## Bulk modulus and elastic constant C11 of crystals of space group P3m1

Listed are 14 crystals of space group P3m1 together with their bulk modulus and elastic constant C11. The values were calculated in VASP with PBEsol.

| crystal | bulk modulus (GPa) | C11 (GPa) |
|---|---|---|
| Mg2ZnCdSe4 | 51.96 | 74.7 |
| LiAlS2 | 43.32 | 86.2 |
| MgZnCd2S4 | 63.26 | 88.9 |
| In6SbAs3P2 | 55.44 | 90.5 |
| Si2Sn | 68.81 | 126.0 |
| Al6SbAs3P2 | 72.07 | 127.2 |
| AlGaIn2P4 | 74.39 | 127.7 |
| TiAl3Cu | 101.00 | 163.4 |
| Ga2InAsN2 | 108.41 | 170.4 |
| GaB2As3 | 103.56 | 197.6 |
| ScIn2N3 | 139.22 | 228.5 |
| AlCuIr | 195.21 | 330.4 |
| VSiC2 | 213.58 | 378.6 |
| WMoB | 288.13 | 503.1 |

The elastic constant C11 ranges from 74.7 GPa for Mg2ZnCdSe4 to 503.1 GPa for WMoB. In general, a higher elastic constant C11 goes together with a higher bulk modulus in this set, although the relation is not strict. One departure from this pattern concerns LiAlS2 and Mg2ZnCdSe4. The elastic constant C11 of LiAlS2 is higher (86.2 GPa against 74.7 GPa), while its bulk modulus is lower (43.32 GPa against 51.96 GPa).